The Debye temperature and formation energy of 7 crystals that contain iridium fill the table below. None of these numbers is measured. MACE 0.3.16 computes them all with MACE-MPA-0.

| crystal | structure | elastic Debye temperature (K) | formation energy (eV/atom) |
|---|---|---|---|
| IrRuO4 | I4_1md | 454.84 | -1.06 |
| Ti3IrSi4 | Pm | 421.74 | -0.63 |
| ZrIr2MoSi2 | Pmn2_1 | 392.09 | -0.84 |
| Mn3CoIr2Ge6 | Cmmm | 370.14 | -0.14 |
| CuIr | P-3m1 | 338.67 | 0.07 |
| NiCu3Ir4 | P2 | 336.84 | 0.10 |
| Ga4CoIr3 | Im-3m | 265.62 | -0.35 |

Where the Debye temperature is higher, the formation energy tends to be lower. The trend does not hold for CuIr and Ga4CoIr3. The Debye temperature of CuIr (338.67 K) exceeds that of Ga4CoIr3 (265.62 K), while the formation energy of CuIr (0.07 eV/atom) is higher than the -0.35 eV/atom of Ga4CoIr3. No crystal here has a formation energy above that of NiCu3Ir4, 0.10 eV/atom, and none falls below that of IrRuO4, -1.06 eV/atom.